Each row gives the calculated change in volume per atom and distance to the site's neighbours for one of 8 point defects in crystals that contain germanium. The calculations used GFN1-xTB, run in tblite 0.8.0.

| crystal | crystal structure | defect | change in volume (%) | mean distance to neighbours (Å) |
|---|---|---|---|---|
| Ge5Sn | I-4m2 | In-doped, cell of 30 atoms | -0.74 | 2.679 |
| SiGe2Sn | P-4m2 | 12.5% B | -2.70 | 2.185 |
| Si2GeSn | P3m1 | 25% Ga | 4.19 | 2.568 |
| Si2Ge3Sn | Imm2 | Sb-doped, cell of 30 atoms | 0.00 | 2.674 |
| Ge | diamond | 3.12% P | -0.82 | 2.511 |
| SiGe4 | I-4m2 | P-doped, cell of 50 atoms | -1.01 | 2.411 |
| SiGe5 | Imm2 | 11.1% B | -1.60 | 2.247 |
| GeSn | Pm | 6.25% P | -0.60 | 2.556 |

At the two ends of the range in distance to the site's neighbours stand In-doped Ge5Sn, with 2.679 Å, and SiGe2Sn with 12.5% B, with 2.185 Å. The change in volume per atom and the distance to the site's neighbours broadly increase together across the table. An exception is Si2GeSn with 25% Ga. With a larger change in volume per atom than In-doped Ge5Sn (4.19 % and -0.74 %), it has the smaller distance to the site's neighbours (2.568 Å and 2.679 Å). For the 5 entries that contain silicon, the mean distance to the site's neighbours comes to 2.417 Å. For the rest it is 2.582 Å.